Calculated maximum atomic spin moment and substitution energy of palladium-doped crystals

This table gives the maximum atomic spin moment and substitution energy of 13 palladium-doped crystals. All values were calculated with PBEsol using the unnamed plane-wave code.

| crystal | crystal structure | defect | max. spin moment of an atom (μB) | substitution energy (eV) |
|---|---|---|---|---|
| FeNi | R-3m | Pd-doped, cell of 32 atoms | 2.5 | 0.23 |
| LiNbO3 | R3c | Pd-doped, cell of 70 atoms | 0.7 | 5.35 |
| Co | hcp | Pd-doped, cell of 36 atoms | 1.7 | 0.41 |
| ZnS | zinc blende | Pd-doped, cell of 32 atoms | 0.8 | 2.70 |
| Mn2Fe2Co | I4mm | Pd-doped, cell of 25 atoms | 2.4 | 0.45 |
| CdS | zinc blende | Pd-doped, cell of 32 atoms | 0.8 | 2.38 |
| LiCo2 | P6_3/mmc | Pd-doped, cell of 36 atoms | 1.6 | −0.35 |
| SmCu4Ag | F-43m | Pd-doped, cell of 24 atoms | 5.5 | −0.56 |
| Ta2O5 | Cmmm | Pd-doped, cell of 28 atoms | 0.2 | 10.92 |
| Fe3Ni13 | P-6m2 | Pd-doped, cell of 48 atoms | 2.8 | 0.19 |
| SiO2 | P4_12_12 | Pd-doped, cell of 24 atoms | 0.7 | 10.31 |
| CdSe | wurtzite | Pd-doped, cell of 36 atoms | 0.7 | 2.19 |
| Ni3Pt | Cu3Au type | Pd-doped, cell of 32 atoms | 0.7 | 0.26 |

As a rule, though with some exceptions, I find a smaller maximum atomic spin moment for crystals whose substitution energy is higher. This does not hold for Pd-doped ZnS and Pd-doped Ni3Pt. Although the substitution energy of Pd-doped ZnS is higher (2.70 eV compared with 0.26 eV), its maximum atomic spin moment of 0.8 μB is larger than the 0.7 μB of Pd-doped Ni3Pt.

The comparison of Pd-doped FeNi with Pd-doped LiCo2 gives another exception. The substitution energy of Pd-doped FeNi, 0.23 eV, is higher than the −0.35 eV of Pd-doped LiCo2, whereas the maximum atomic spin moment of Pd-doped FeNi, 2.5 μB, is larger than the 1.6 μB of Pd-doped LiCo2. Pd-doped Ta2O5 has the highest substitution energy in the table, at 10.92 eV, while the lowest substitution energy, −0.56 eV, belongs to Pd-doped SmCu4Ag.